Table of volume per atom, density and band gap for crystals of space group Cmcm

For 9 crystals of space group Cmcm, the volume per atom, density and band gap were calculated with optB88-vdW in VASP 6.6.1 and are given in the table. The formula alone determines the mean atomic mass given in the table.

| crystal | mean atomic mass (u) | volume per atom (Å³) | density (g/cm³) | band gap (eV) |
|---|---|---|---|---|
| MgGeO3 | 29 | 9.45 | 5.095 | 2.5 |
| SrZnO2 | 46 | 14.04 | 5.469 | 2.1 |
| BaZnO2 | 59 | 15.69 | 6.211 | 2.2 |
| Ti3Ru | 61 | 15.53 | 6.540 | 0.0 |
| ZrV2C | 51 | 12.88 | 6.612 | 0.0 |
| In | 115 | 27.80 | 6.859 | 0.0 |
| TlI | 166 | 39.69 | 6.929 | 2.1 |
| NbV2C | 52 | 11.99 | 7.157 | 0.0 |
| Ta3Ru | 161 | 16.91 | 15.804 | 0.0 |

Where the mean atomic mass is higher, the density is mostly higher too. The tendency fails for BaZnO2 and ZrV2C. Although BaZnO2 has the higher mean atomic mass (59 u against 51 u), its density is lower (6.211 g/cm³ against 6.612 g/cm³).

Why is BaZnO2 less dense than ZrV2C despite heavier atoms? Its volume per atom is larger (15.69 Å³ against 12.88 Å³), and this accounts for the difference. Density ranges from 5.095 g/cm³ for MgGeO3 to 15.804 g/cm³ for Ta3Ru.